# Table of ionisation energy and mean nearest-neighbour distance for films that contain arsenic

The table lists the ionisation energy and mean nearest-neighbour distance of 10 films that contain arsenic, calculated with PBEsol in the unnamed code.

| crystal | crystal structure | film | ionisation energy (eV) | mean nearest-neighbour distance (Å) |
|---|---|---|---|---|
| Al2GaAsP2(010) | Imm2 | 7.8 Å | 5.5 | 2.3551 |
| Cd2Ge2As3P(110) | – | 8 Å, P at the surface | 5.1 | 2.4170 |
| Al2Ga3As5(11-20) | R3m | 8.0 Å | 5.1 | 2.4343 |
| AlGa2SbAs2(11-20) | P3m1 | 6.2 Å | 5.0 | 2.4790 |
| AlIn4As2P3(11-20) | R3m | 6.2 Å | 5.2 | 2.4952 |
| GaInSbAs(11-20) | P3m1 | 4.3 Å | 5.2 | 2.4992 |
| Al4Sb3As(11-20) | R3m | 8.5 Å | 5.0 | 2.5746 |
| In5As4P(100) | I-4 | 19.1 Å | 4.4 | 2.5982 |
| CsCd4As3(11-20) | R-3m | 4.5 Å | 3.9 | 2.7200 |
| KHgAs(11-20) | P6_3/mmc | 4.5 Å | 2.8 | 2.7295 |

Where the mean nearest-neighbour distance is larger, the ionisation energy is mostly lower. An exception is AlIn4As2P3(11-20): its mean nearest-neighbour distance is larger than that of Cd2Ge2As3P(110) (2.4952 Å against 2.4170 Å), yet its ionisation energy is higher (5.2 eV against 5.1 eV). The mean nearest-neighbour distance hardly separates CsCd4As3(11-20) from KHgAs(11-20), at 2.7200 Å and 2.7295 Å, while the ionisation energy does, at 3.9 eV and 2.8 eV.